**Properties of crystals of space group P3m1 that contain arsenic: band gaps**

For 13 crystals of space group P3m1 that contain arsenic, the band gaps were computed with MS2 using GPAW, and the results are given in the table. Structural relaxation preceded the calculations and was carried out with PBEsol. Values of the mean atomic mass come from the chemical formula alone and are not outputs of the calculations.

```
crystal    mean atomic mass (u)  band gap (eV)
AlIn3As4                   83.9           0.49
Al2SbAs                    62.7           0.87
B3SbAs2                    50.7           0.94
Al6GaBAs8                  52.6           0.56
In3AsP2                    80.2           0.59
Ga3As2P                    65.0           1.33
Al3AsP2                    36.3           1.70
Al3As2P                    43.6           1.73
In3As2P                    87.5           0.27
In3SbAsP                   95.4           0.00
NaAsTeSe                   76.1           0.64
Ga3AsP2                    57.7           1.62
B3AsP2                     28.2           1.46
```

Across the table, the band gap is usually smaller where the mean atomic mass is higher. The tendency does not hold for Ga3As2P and Al6GaBAs8: Ga3As2P has the higher mean atomic mass of the two, 65.0 u against 52.6 u, but its band gap, 1.33 eV, is larger than that of Al6GaBAs8, 0.56 eV.